The table lists elastic constant C13, elastic constant C33 and shear modulus for 15 crystals that contain nitrogen. All values were calculated with MACE-MPA-0 in MACE.

```
crystal            C13 (GPa)  C33 (GPa)  shear modulus (GPa)
HgSiBiN (P3m1)         34.50      86.72                   12
AlIn3As3N (P3m1)       41.91     119.22                   26
In6AsP2N3 (P3m1)       50.26     127.47                   27
Mn2NCl (P-4m2)         34.95     177.25                   21
Mg4SiSn3N8 (P3m1)      80.84     179.64                   58
SrTiN2 (P4/nmm)        60.52     203.70                   41
Li2HfN2 (P-3m1)        65.54     257.15                  127
ScGa4InN6 (P3m1)       67.50     261.70                   57
Nb4CS2N (P-3m1)       132.91     280.26                   83
Y2Sc3N5 (I4/mmm)       92.70     349.37                  142
AlB3P2N2 (P3m1)        84.47     372.17                   84
HfSi5N8 (R-3m)        105.66     549.03                  203
Ti5C2N3 (I4/mmm)      108.63     573.23                  193
TiSi5N8 (R-3m)        134.77     630.56                  215
ZrRuMo4N6 (P3m1)      226.30     658.48                  137
```

No crystal in the table exceeds TiSi5N8 in shear modulus, at 215 GPa. None falls below HgSiBiN, at 12 GPa. Elastic constant C33 and shear modulus go together, as a rule. A higher elastic constant C33 mostly comes with a higher shear modulus. One exception is ZrRuMo4N6. Its elastic constant C33 is higher than that of HfSi5N8, 658.48 GPa against 549.03 GPa. Yet its shear modulus is lower, 137 GPa against 203 GPa. Of the crystals, 3 contain indium. Their mean shear modulus is 37 GPa, against 110 GPa for the others.